## Calculated lattice parameter a, Poisson's ratio and elastic constant C11 for crystals of the Cu3Au type

For 14 crystals of the Cu3Au type, lattice parameter a, Poisson's ratio and elastic constant C11 were calculated with PBE using the unnamed code. The results are listed below.

```
crystal   a (Å)  Poisson's ratio  C11 (GPa)
YPb3     4.8988             0.41         54
InPt3    4.0490             0.35        257
Cu3Pt    3.7281             0.35        211
ScIn3    4.5390             0.33         86
LaPd3    4.2305             0.32        165
FeCo3    3.5459             0.31        264
TiZn3    3.9215             0.31        125
TiPd3    3.9249             0.29        262
FeNi3    3.5437             0.29        280
LuGa3    4.2146             0.27        117
HfIr3    3.9677             0.26        413
FeIr3    3.8251             0.26        441
TaRh3    3.8917             0.26        412
NbIr3    3.9216             0.23        519
```

Poisson's ratio is highest for YPb3 (0.41) and lowest for NbIr3 (0.23). Crystals with a higher Poisson's ratio mostly have a lower elastic constant C11.

An exception: InPt3 has a Poisson's ratio of 0.35 against 0.27 for LuGa3, so the higher value, but an elastic constant C11 of 257 GPa against 117 GPa, which is higher. Another exception: Cu3Pt has a higher Poisson's ratio than TiZn3 (0.35 versus 0.31), while its elastic constant C11 is higher (211 GPa versus 125 GPa). Averaged over the 3 crystals that contain iridium, Poisson's ratio is 0.25. Over the other crystals it is 0.32.